# Work function and surface energy of films that contain tungsten

For 14 films that contain tungsten, the table gives the work function and surface energy as calculated in VASP at the r2SCAN level.

```
crystal,crystal structure,film,work function (eV),surface energy (J/m²)
Nb5W2(100),I4/mmm,8.0 Å,3.8,3.0
W4Mo3(101),I4/mmm,9.3 Å,3.9,3.9
TaWMo(100),Fmm2,7.9 Å,4.1,3.7
NbW2Mo3(100),C2/m,14.2 Å,4.1,3.9
NbWCN(11-20),P3m1,4.4 Å,4.2,3.5
WSi2(0001),P6_222,8.8 Å,4.2,2.0
VWSi4(010),Cmmm,15.6 Å,4.4,2.4
WMo2C3(010),Cm,5.8 Å,4.4,3.7
WAs(110),I4_1md,7.1 Å,4.5,1.4
W3Mo2Si10(010),Fmmm,7.8 Å,4.6,2.5
Ti5Ru4W(110),P4/mmm,8.6 Å,4.6,2.8
ReW3(010),Immm,4.4 Å,4.6,3.1
AlWO4(010),P2_1/c,4.5 Å,4.7,1.1
WP2(010),C2/m,6.3 Å,4.9,1.9
```

Compared pair by pair, the crystal whose work function is larger usually has the lower surface energy. ReW3(010) and WSi2(0001) run counter to this tendency. The work function of ReW3(010) (4.6 eV) exceeds that of WSi2(0001) (4.2 eV), whereas the surface energy of ReW3(010) (3.1 J/m²) is higher than that of WSi2(0001) (2.0 J/m²). Also compare WMo2C3(010) with Nb5W2(100). Although the work function of WMo2C3(010) is larger (4.4 eV versus 3.8 eV), its surface energy is higher (3.7 J/m² versus 3.0 J/m²). For the 5 entries that contain molybdenum, the mean surface energy comes to 3.5 J/m². The other entries average 2.4 J/m².